### Volume per atom and density of crystals of space group R-3, calculated values

I calculated the volume per atom and density of 9 crystals of space group R-3 with MACE-MPA-0 in MACE 0.3.16. The results are in the table. The mean atomic mass in the table is not a calculated result. It follows from the formula.

```
crystal	volume per atom (Å³)	mean atomic mass (u)	density (g/cm³)
MgTiB2O6	9.445	19	3.337
ZrMnB2O6	10.928	26	4.008
TiCdB2O6	10.462	28	4.411
LiRhF6	13.638	28	3.407
ZrCdB2O6	11.435	32	4.665
HfCdB2O6	11.217	41	6.048
Nd2AlGaO6	11.340	48	7.046
AgNbO3	14.255	50	5.796
MgGeSe3	23.311	67	4.756
```

Of the crystals in the table, Nd2AlGaO6 has the highest density, 7.046 g/cm³, and MgTiB2O6 the lowest density, 3.337 g/cm³. In most cases, the crystal with the higher mean atomic mass also has the higher density. Not every pair follows the tendency. MgGeSe3 has a higher mean atomic mass than HfCdB2O6 (67 u against 41 u), yet its density of 4.756 g/cm³ is lower than the 6.048 g/cm³ of HfCdB2O6. The heavier atoms of MgGeSe3 are outweighed by the room they take up: 23.311 Å³ per atom, against 11.217 Å³ for HfCdB2O6. Because density is mean atomic mass divided by volume per atom, MgGeSe3 ends up the less dense crystal.